Data for crystals of space group R3m that contain oxygen: volume per atom and band gap

The 7 crystals of space group R3m that contain oxygen below are listed with their volume per atom and band gap, computed by PBEsol in the unnamed code.

| crystal | volume per atom (Å³) | band gap (eV) |
|---|---|---|
| KNbO3 | 12.843 | 2.172 |
| HfPbO3 | 14.243 | 2.969 |
| BaNb3O6 | 12.154 | 0.000 |
| Al2CO | 11.393 | 0.000 |
| SrCaRh3O8 | 13.024 | 0.000 |
| RbNbO3 | 13.425 | 2.436 |
| NaNbO3 | 12.376 | 2.302 |

Replacing one element by the next heavier member of its group does not move the band gap consistently in one direction (NaNbO3 2.302 eV, KNbO3 2.172 eV, RbNbO3 2.436 eV). The table shows a broad positive relation between band gap and volume per atom: a larger band gap usually accompanies a larger volume per atom. Counter to this, NaNbO3 combines a larger band gap than SrCaRh3O8 (2.302 eV against 0.000 eV) with a smaller volume per atom (12.376 Å³ against 13.024 Å³).